Elastic constant C13, elastic constant C44, elastic constant C11 and volume per atom, calculated with MACE-MPA-0 in MACE, for 12 crystals of four elements. Values are below.

| crystal | C13 (GPa) | C44 (GPa) | C11 (GPa) | volume per atom (Å³) |
|---|---|---|---|---|
| SrCaPt3O8 (R3m) | 72.3 | 26.28 | 206.42 | 14.122 |
| LaGdV2O8 (I-4m2) | 81.3 | 37.29 | 189.59 | 14.951 |
| LaCuPO (R-3m) | 74.9 | 46.12 | 174.09 | 17.484 |
| TiCu2AgMo (I4mm) | 110.9 | 68.15 | 195.25 | 14.914 |
| Al2Ga2CoAu (R-3m) | 71.1 | 35.30 | 141.85 | 17.170 |
| LiLa2ZnTl2 (P-6m2) | 23.4 | 25.11 | 82.75 | 26.104 |
| Cs2Mg3SeN2 (P6/mmm) | -0.4 | 1.86 | 52.02 | 34.139 |
| Co6SiGeSn (P-6) | 136.7 | 70.35 | 203.83 | 12.685 |
| Ca2LiInO4 (P4/mmm) | 15.1 | 4.05 | 237.43 | 13.690 |
| Sr2ScTaO6 (P4/mmm) | 75.3 | 69.89 | 318.43 | 13.719 |
| ZrHfPb2O6 (R3m) | 78.0 | 46.88 | 231.52 | 14.993 |
| AgAuPd2Sb2 (P3m1) | 74.5 | 6.68 | 118.57 | 19.172 |

Elastic constant C13 and elastic constant C44 tend to rise together here. There are exceptions. Not all pairs follow. For LaGdV2O8, elastic constant C13 is 81.3 GPa and elastic constant C44 is 37.29 GPa. For Sr2ScTaO6, elastic constant C13 is 75.3 GPa and elastic constant C44 is 69.89 GPa. So the higher elastic constant C13 comes with the lower elastic constant C44 here.

Largest value of elastic constant C44 is for Co6SiGeSn (70.35 GPa). Smallest is for Cs2Mg3SeN2 (1.86 GPa). Close in elastic constant C13, not in elastic constant C44. Sr2ScTaO6: 75.3 GPa and 69.89 GPa. AgAuPd2Sb2: 74.5 GPa and 6.68 GPa.